# Calculated band gap and effective hole mass of crystals that contain zinc

The table lists band gap and effective hole mass for 6 crystals that contain zinc, calculated with PBE+D3(BJ) in GPAW 26.7.0. All crystal structures had been relaxed with r2SCAN before these calculations. The mean atomic mass is given by the formula rather than calculated.

| crystal | structure | mean atomic mass (u) | band gap (eV) | hole mass (mₑ) |
|---|---|---|---|---|
| ZnCd6HgSe8 | P1 | 98.3 | 0.44 | 0.14 |
| Mg3Zn3Cd2Te8 | Cmm2 | 94.7 | 1.42 | 0.27 |
| Mg3Zn3Cd2Se8 | Cmm2 | 70.4 | 1.48 | 0.33 |
| Mg3Zn3Cd2S8 | Cmm2 | 46.9 | 2.18 | 0.50 |
| ZnF2 | P6_222 | 34.5 | 4.30 | 2.08 |
| ZnBe2F6 | C222 | 21.9 | 5.90 | 3.72 |

Ordered by mean atomic mass, the crystals appear in exactly the reverse order of that by effective hole mass. Mean effective hole mass: 0.37 mₑ for the 3 crystals that contain magnesium, 1.98 mₑ for the remaining ones. ZnBe2F6 has the largest effective hole mass in the table (3.72 mₑ), and ZnCd6HgSe8 has the smallest effective hole mass (0.14 mₑ). The series Mg3Zn3Cd2S8 0.50 mₑ, Mg3Zn3Cd2Se8 0.33 mₑ, Mg3Zn3Cd2Te8 0.27 mₑ shows the effective hole mass decreasing steadily as the changing element moves down its group.

These results say nothing about whether every crystal listed can be made. Some have only been proposed on paper.